# Computed surface energy and mean nearest-neighbour distance of films that contain tin

The table lists 20 films that contain tin together with their surface energy and mean nearest-neighbour distance. All values were calculated with MACE-MPA-0+D3(BJ) in MACE.

| crystal | crystal structure | film | surface energy (J/m²) | mean nearest-neighbour distance (Å) |
|---|---|---|---|---|
| TiNiSn(110) | half-Heusler | 10.4 Å | 2.142 | 2.50 |
| ZrPdSn(110) | half-Heusler | 8.9 Å | 1.878 | 2.71 |
| MgSnO3(11-20) | R-3 | 7.9 Å | 1.832 | 2.02 |
| ZrSnO4(001) | I4_1/amd | 6.9 Å | 1.728 | 2.03 |
| Ge2SnN4(010) | P2_1/m | 6.4 Å | 1.687 | 1.83 |
| ZnSn2O5(001) | Cmcm | 10.3 Å | 1.681 | 2.00 |
| SiSnC2(10-10) | P6_3mc | 5.8 Å | 1.500 | 1.90 |
| SnSiO4(010) | Cmmm | 13.0 Å | 1.465 | 1.86 |
| ScAuSn(110) | half-Heusler | 6.9 Å | 1.460 | 2.77 |
| SnO2(100) | rutile | 4.8 Å | 1.413 | 2.04 |
| SrSnO3(100) | Pnma | 5.8 Å | 1.293 | 2.11 |
| Sr2ZrSnO6(100) | I4/m | 5.8 Å | 1.269 | 2.10 |
| GeSnO4(110) | I4_1md | 7.0 Å | 1.251 | 1.90 |
| La2CdSnO6(001) | P2_1/c | 9.0 Å | 1.121 | 2.15 |
| HfSnO4(110) | I4_1/amd | 9.6 Å | 1.068 | 2.00 |
| MgSnO2(100) | P4/nmm | 9.3 Å | 0.919 | 2.06 |
| CdSnO3(100) | C2/m | 5.8 Å | 0.823 | 2.10 |
| BeSnAs2(11-20) | R3m | 6.0 Å | 0.822 | 2.35 |
| PtSnS(001) | P2_13 | 6.1 Å | 0.805 | 2.42 |
| SnS2(001) | Fd-3m | 10.3 Å | 0.582 | 2.53 |

Knowing the mean nearest-neighbour distance of a crystal here tells us little about its surface energy. The two are not clearly related. Although MgSnO3(11-20) and HfSnO4(110) agree closely in mean nearest-neighbour distance (2.02 Å against 2.00 Å), they differ clearly in surface energy. The values are 1.832 J/m² and 1.068 J/m². ScAuSn(110) has the largest mean nearest-neighbour distance in the table, 2.77 Å. At the other end, Ge2SnN4(010) has the smallest mean nearest-neighbour distance, 1.83 Å.